### Table of computed mean nearest-neighbour distance and density for crystals of four elements

For 9 crystals of four elements, the mean nearest-neighbour distance and density given here were obtained from calculations with rigid-ion Morse, performed in LAMMPS. The mean atomic mass given in the table is not a result of the calculations. It follows directly from the chemical formula.

\begin{tabular}{lrrrr}
\hline
crystal & structure & mean atomic mass (u) & mean nearest-neighbour distance (Å) & density (g/cm³) \\
\hline
Zr2SiGeO8 & P-4m2 & 34.3 & 1.7219 & 2.23 \\
Zr2SiGeO8 & P3 & 34.3 & 1.7213 & 2.24 \\
Li2MgGeO4 & C2/m & 21.9 & 1.9529 & 4.08 \\
Si2GeSnO8 & Cmmm & 31.3 & 1.8353 & 5.50 \\
MgZr2ZnO6 & Cm & 36.8 & 2.0712 & 5.52 \\
Ba3CaTi4O12 & Im-3m & 41.8 & 2.1458 & 5.56 \\
Sr2TiSnO6 & R-3m & 43.8 & 2.1446 & 5.70 \\
Ba4MgZr5O15 & Cmmm & 50.8 & 2.2553 & 5.78 \\
SrCaSn2O6 & Amm2 & 46.1 & 2.1665 & 5.80 \\
\hline
\end{tabular}

The largest mean nearest-neighbour distance in the table belongs to Ba4MgZr5O15, with 2.2553 Å. The smallest mean nearest-neighbour distance is that of Zr2SiGeO8 (P3), with 1.7213 Å. Crystals with a higher density generally have a larger mean nearest-neighbour distance as well, although the relation is not strict. One deviation concerns Zr2SiGeO8 (P3) and Zr2SiGeO8 (P-4m2). The density is higher for Zr2SiGeO8 (P3), at 2.24 g/cm³ against 2.23 g/cm³, but the mean nearest-neighbour distance of Zr2SiGeO8 (P3), 1.7213 Å, is smaller than that of Zr2SiGeO8 (P-4m2), 1.7219 Å.